## Results for crystals that contain indium, minimum direct gaps

Here are calculated values for 9 crystals that contain indium, covering minimum direct gaps, obtained with PBEsol+D3 using GPAW 26.7.0. The geometries used here come from an earlier relaxation with r2SCAN. Unlike the other columns, the mean atomic mass is simply worked out from the formula.

```
crystal    structure  minimum direct gap (eV)  mean atomic mass (u)
InAlN2         I-42d                     1.35                    42
AlInP2         I-42d                     1.57                    51
In2O3           R-3c                     1.14                    56
In2O3           Ia-3                     1.02                    56
GaInS3           R3c                     0.37                    56
InCd2CuS4      I-42m                     0.17                    66
AlIn3AsP3       P3m1                     0.53                    67
AlInAs2        I-42d                     0.72                    73
InAlSb2          R3m                     0.35                    96
```

Crystals with a higher mean atomic mass tend to have a smaller minimum direct gap, though the trend is not strict. The trend breaks for AlInAs2 relative to GaInS3, where a higher mean atomic mass (73 u rather than 56 u) comes with a minimum direct gap that is larger, namely 0.72 eV rather than 0.37 eV. Of all the entries, AlInP2 shows the largest minimum direct gap (1.57 eV) and InCd2CuS4 the smallest (0.17 eV).